# Films that contain germanium and their calculated mean nearest-neighbour distance, ionisation energy and surface energy

For 10 films that contain germanium, I calculated the mean nearest-neighbour distance, ionisation energy and surface energy with r2SCAN+D3(BJ), using the unnamed plane-wave code. The values are collected below.

| crystal | crystal structure | film | mean nearest-neighbour distance (Å) | ionisation energy (eV) | surface energy (J/m²) |
|---|---|---|---|---|---|
| GeO2(10-11) | P3_121 | 13.8 Å | 1.71 | 7.87 | 1.64 |
| Ga2SiGeO7(010) | Cm | 8.1 Å | 1.73 | 7.75 | 1.65 |
| SiGeSnN4(010) | P2_1/m | 7.8 Å | 1.77 | 5.87 | 2.19 |
| SiGeO4(010) | Cmmm | 12.2 Å | 1.78 | 8.12 | 1.49 |
| ZnGeO3(11-20) | R-3 | 5.0 Å | 1.85 | 7.33 | 1.46 |
| ThGeO4(100) | I4_1/amd | 10.9 Å | 1.85 | 7.29 | 1.01 |
| MgGeN2(11-20) | P3m1 | 9.7 Å | 1.85 | 4.96 | 1.43 |
| Ag2GeTeS2(010) | Imm2 | 11.9 Å | 2.36 | 5.11 | 0.41 |
| Zn2GeSnAs4(100) | I-4 | 14.4 Å | 2.44 | 5.19 | 1.05 |
| Ag2HgGeSe4(100) | I-42m | 8.8 Å | 2.45 | 5.81 | 0.59 |

Crystals with a larger mean nearest-neighbour distance tend to have a lower surface energy, although the trend is not strict. An exception is SiGeSnN4(010): its mean nearest-neighbour distance (1.77 Å) is larger than that of GeO2(10-11) (1.71 Å), yet its surface energy (2.19 J/m²) is higher than that of GeO2(10-11) (1.64 J/m²). Of the crystals listed, 3 contain silicon. Their mean surface energy is 1.78 J/m², while the others have a mean of 1.08 J/m².